The table below lists the distance to the site's neighbours, density of states near the Fermi level and change in volume per atom of 11 zinc-doped crystals. I calculated all values with r2SCAN in the unnamed code.

```
crystal	crystal structure	defect	mean distance to neighbours (Å)	DOS within 0.4 eV of the Fermi level (states/eV per atom)	change in volume (%)
Co2NiSi6	I4/mmm	Zn-doped, cell of 36 atoms	2.44	0.184	1.57
Al5Mo	R-3c	Zn-doped, cell of 36 atoms	2.78	0.200	-0.09
CdSe	rock salt	Zn-doped, cell of 32 atoms	2.81	0.247	-0.20
GaCu6Sn	P-6m2	Zn-doped, cell of 48 atoms	2.65	0.270	-0.20
Ni2Pt2SiGe3	Pm	Zn-doped, cell of 32 atoms	2.63	0.329	-0.05
Al2Pt	antifluorite	Zn-doped, cell of 24 atoms	2.59	0.354	0.08
CaPd5Se	P4/mmm	Zn-doped, cell of 28 atoms	2.80	0.363	-2.17
GaIn3Te4	P-1	Zn-doped, cell of 32 atoms	2.96	0.372	-1.56
AlCo	CsCl type	Zn-doped, cell of 32 atoms	2.46	0.380	0.03
InNi	CsCl type	Zn-doped, cell of 32 atoms	2.62	0.472	-1.39
TiAl3	Cu3Au type	Zn-doped, cell of 32 atoms	2.79	0.498	-0.38
```

As a tendency, the change in volume per atom falls as the distance to the site's neighbours rises in this table. Zn-doped Al5Mo and Zn-doped InNi go against this: with 2.78 Å against 2.62 Å, Zn-doped Al5Mo has the larger distance to the site's neighbours, while its change in volume per atom (-0.09 %) is larger than that of Zn-doped InNi (-1.39 %). A similar distance to the site's neighbours does not guarantee a similar change in volume per atom. Zn-doped CaPd5Se has 2.80 Å and Zn-doped TiAl3 has 2.79 Å, but their changes in volume per atom are -2.17 % and -0.38 %. Of all the crystals here, Zn-doped Co2NiSi6 has the largest change in volume per atom (1.57 %), while Zn-doped CaPd5Se has the smallest (-2.17 %).